A look at defect formation energy, density of states near the Fermi level and maximum shift of a host atom in scandium vacancies

The following table brings together 13 scandium vacancies, with defect formation energy, density of states near the Fermi level and maximum shift of a host atom for each, as calculated with r2SCAN in the unnamed program.

| crystal | crystal structure | defect | defect formation energy (eV) | DOS within 0.4 eV of the Fermi level (states/eV per atom) | max. shift of a host atom (Å) |
|---|---|---|---|---|---|
| Sc7Cl10 | C2/m | Sc vacancy (site 3 of 4), cell of 50 atoms | -3.2 | 0.5 | 0.65 |
| Sc7P3 | P6_3mc | Sc vacancy (site 1 of 3), cell of 39 atoms | 2.7 | 0.9 | 0.37 |
| ScAgSn | P-62m | Sc vacancy, cell of 26 atoms | 2.6 | 0.4 | 0.23 |
| Sc3TiN4 | Pm-3m | Sc vacancy, cell of 31 atoms | 6.5 | 0.1 | 0.22 |
| Sc3GeN2 | P6_3/mmc | Sc vacancy (3-fold site), cell of 35 atoms | 4.0 | 0.2 | 0.21 |
| ScZrGa2Ge2 | Amm2 | Sc vacancy, cell of 35 atoms | 2.8 | 0.4 | 0.17 |
| Sc5N4 | R-3m | Sc vacancy (site 1 of 3), cell of 35 atoms | 2.3 | 0.2 | 0.13 |
| Sc8Se | P-62m | Sc vacancy (12-fold site), cell of 26 atoms | 1.5 | 1.1 | 0.13 |
| ThSc3As4 | Pm-3m | Sc vacancy, cell of 31 atoms | 3.9 | 0.2 | 0.12 |
| Sc6In2O | Fm-3m | Sc vacancy, cell of 35 atoms | 1.1 | 1.0 | 0.12 |
| LaScPd6 | P4/mmm | Sc vacancy, cell of 31 atoms | 5.1 | 0.6 | 0.08 |
| ScAl3 | Cu3Au type | Sc vacancy, cell of 31 atoms | 2.6 | 0.3 | 0.07 |
| ScPd6Sb | P4/mmm | Sc vacancy, cell of 31 atoms | 4.3 | 0.5 | 0.04 |

The maximum shift of a host atom and the defect formation energy show no clear connection in this table. The Sc vacancy in ScPd6Sb has the smallest maximum shift of a host atom in the table (0.04 Å), and the Sc vacancy in Sc7Cl10 the largest (0.65 Å). The defects considered here are neutral, and their energies refer to atoms exchanged with the pure elements.